Table of density of states near the Fermi level and net spin moment per atom for crystals of three elements

For 7 crystals of three elements, the density of states near the Fermi level and net spin moment per atom were calculated in GPAW with MS2, and the table collects the results. Structural relaxation had been done separately, with PBE. The mean atomic mass was not a calculated result but followed from the formula.

```
crystal	mean atomic mass (u)	DOS within 0.2 eV of the Fermi level (states/eV per atom)	net moment per atom (μB)
Ni2PBr (R3m)	57.07	1.0	0.27
AlFe2B2 (Cmmm)	32.06	0.2	0.58
Mn2AlB2 (Cmmm)	31.70	0.4	0.00
MnWB8 (P2/m)	32.53	0.1	0.07
LaMn2Si2 (I4/mmm)	60.99	0.6	0.80
ScFeGe (P-62m)	57.81	0.6	0.75
MnCrB8 (P2/m)	19.34	0.1	0.07
```

The smallest net spin moment per atom in the table belonged to Mn2AlB2 (0.00 μB), the largest to LaMn2Si2 (0.80 μB). A larger net spin moment per atom tended to go with a higher mean atomic mass.

AlFe2B2 and Ni2PBr went against this. AlFe2B2 had the larger net spin moment per atom, 0.58 μB against 0.27 μB, but its mean atomic mass, 32.06 u, was lower than the 57.07 u of Ni2PBr. Across the table, the 4 crystals that contain boron had a mean net spin moment per atom of 0.18 μB, and the others one of 0.61 μB.